Computed maximum zone-centre phonon frequency without LO shift, minimum optical phonon frequency and density for crystals that contain copper

We calculated the maximum zone-centre phonon frequency without LO shift, minimum optical phonon frequency and density of 10 crystals that contain copper with PET-OMat-S in UPET 0.3.1. The table collects the results. Mean atomic masses are obtained from the formulas alone and are not results of the calculations.

```
crystal     structure  max. phonon at Γ, no LO shift (cm⁻¹)  min. optical phonon at Γ (cm⁻¹)  density (g/cm³)  mean atomic mass (u)
Li3Cu3AsP        P3m1                                   473                               20            4.766                    40
K4CuP2           R-3m                                   393                               58            1.966                    40
TiAl2CoCu2       Amm2                                   345                               86            6.025                    48
Al4NiCu2Ag       Pmmm                                   347                               37            6.056                    50
Co5Cu            P2/m                                   277                              106            9.007                    60
Al4CuRh5       P4/mmm                                   384                               72            8.480                    69
NaLiCu2Te2      P-3m1                                   294                               32            5.368                    69
Na2CuPbBr6      Fm-3m                                   177                              -78            4.023                    80
TaCo3Cu2           Cm                                   271                               86           10.910                    81
Ni2CuIr          Pmmm                                   247                              113           12.816                    93
```

In general, the density is higher for crystals whose minimum optical phonon frequency is higher. Against this tendency, K4CuP2 has a higher minimum optical phonon frequency than Li3Cu3AsP (58 cm⁻¹ and 20 cm⁻¹) and still a lower density (1.966 g/cm³ and 4.766 g/cm³). In the table, the highest minimum optical phonon frequency belongs to Ni2CuIr (113 cm⁻¹) and the lowest minimum optical phonon frequency to Na2CuPbBr6 (-78 cm⁻¹). The mean minimum optical phonon frequency is 93 cm⁻¹ for the 3 crystals that contain cobalt and 36 cm⁻¹ for the others. In the table, imaginary frequencies appear with a negative sign. Such a mode means that the structure is not stable as given.